### Crystals of space group P4/nmm and their densities of states near the Fermi level

The densities of states near the Fermi level given below for 7 crystals of space group P4/nmm were obtained from PBEsol calculations performed with SIESTA. The atomic positions and cell parameters used were those obtained from a previous PBE relaxation. The mean atomic mass is fixed by the chemical formula and is therefore not a result of the calculations.

```
crystal	mean atomic mass (u)	DOS within 0.2 eV of the Fermi level (states/eV per atom)
TaNb	137	1.5
SrNi2As2	71	0.6
SrPt2As2	126	0.6
TiNiSi	45	0.5
SrPd2As2	90	0.5
HfTiN2	64	0.4
LiBe2SiGe	25	0.2
```

The density of states near the Fermi level and the mean atomic mass are positively correlated in this set, in that a higher density of states near the Fermi level usually goes together with a higher mean atomic mass. A comparison of SrNi2As2 and SrPd2As2 runs against this tendency. SrNi2As2 has the higher density of states near the Fermi level of the two (0.6 states/eV per atom against 0.5 states/eV per atom), while its mean atomic mass (71 u) is lower than that of SrPd2As2 (90 u).